**Band gap, mean nearest-neighbour distance and density of crystals that contain scandium**

Below are band gap, mean nearest-neighbour distance and density of 7 crystals that contain scandium. We calculated them with VASP 6.6.1 at the MS2 level.

```
crystal       structure  band gap (eV)  mean nearest-neighbour distance (Å)  density (g/cm³)
ScInPt2         Heusler            0.0                                 2.82            13.19
ScBr3         ReO3 type            2.4                                 2.64             3.21
Sc3TlB            Pm-3m            0.0                                 2.53             5.67
Sc3SnB            Pm-3m            0.0                                 2.52             4.36
ScCl3         ReO3 type            3.2                                 2.49             2.04
ScAl3N4            P3m1            3.2                                 1.91             3.32
YSc2AlSi4O14         C2            4.7                                 1.71             3.60
```

The density ranges from 2.04 g/cm³ for ScCl3 to 13.19 g/cm³ for ScInPt2. In this table, the band gap tends to drop as the density rises. Compare YSc2AlSi4O14 (density 3.60 g/cm³, band gap 4.7 eV) with ScBr3 (density 3.21 g/cm³, band gap 2.4 eV). Here the crystal with the higher density has the larger band gap.